Calculated volume per atom and density of crystals of the Cu3Au type that contain scandium

Below are the volume per atom and density of 7 crystals of the Cu3Au type that contain scandium. They were calculated with PBE. The program was VASP. The mean atomic mass is not a result of the calculations. It follows from the formula of each crystal.

```
crystal,volume per atom (Å³),mean atomic mass (u),density (g/cm³)
K3Sc,53.1,40.56,1.3
Li3Sc,21.3,16.44,1.3
Na3Sc,31.8,28.48,1.5
Ca3Sc,37.0,41.30,1.9
Sc3Ge,20.7,51.87,4.2
Sc3Mo,21.0,57.70,4.6
ScMo3,17.2,83.20,8.0
```

The volume per atom ranges from 17.2 Å³ for ScMo3 to 53.1 Å³ for K3Sc. The table shows a tendency. The volume per atom mostly falls as the density grows.

Ca3Sc and Li3Sc form an exception. Ca3Sc has the higher density of the two, with 1.9 g/cm³ against 1.3 g/cm³. Its volume per atom, however, is larger, with 37.0 Å³ against 21.3 Å³. Why is Ca3Sc the denser crystal? Its atoms take up more room than those of Li3Sc. But they are also heavier, with a mean mass of 41.30 u against 16.44 u. Density equals mean atomic mass over volume per atom. The larger mass outweighs the larger volume.